The table collects r2SCAN+rVV10 results from the unnamed code for the volume per atom, density and band gap of 15 crystals that contain oxygen.

| crystal | volume per atom (Å³) | density (g/cm³) | band gap (eV) |
|---|---|---|---|
| Hf2SiGeO8 (I-4) | 9.958 | 8.139 | 5.25 |
| SrTa2O6 (P-31m) | 14.210 | 7.083 | 4.92 |
| ThGeO4 (I4_1/amd) | 14.284 | 7.143 | 4.67 |
| BaBiClO2 (Cmcm) | 21.514 | 6.387 | 3.70 |
| MgZnO2 (R-3m) | 9.430 | 5.357 | 3.40 |
| ScZn2Al2InO8 (C2/m) | 10.768 | 5.205 | 3.38 |
| CrMoO6 (Pm) | 14.168 | 3.574 | 2.25 |
| W3MoO12 (P4) | 13.291 | 6.555 | 1.21 |
| TaInGe2O6 (P4/mmm) | 13.103 | 6.805 | 1.02 |
| Re3WO12 (Pmm2) | 12.014 | 8.072 | 0.00 |
| CoPdO2 (R-3m) | 10.128 | 8.089 | 0.00 |
| SrZr3O6 (P4/mmm) | 13.815 | 5.497 | 0.00 |
| Sc3AlO (Pm-3m) | 16.591 | 3.560 | 0.00 |
| CuSn3O4 (Pmm2) | 16.795 | 5.978 | 0.00 |
| WO2 (fluorite) | 9.760 | 12.241 | 0.00 |

The band gap and the density show no clear relation in this table. For the 3 crystals that contain germanium, we find a mean band gap of 3.65 eV. The remaining crystals average 1.57 eV.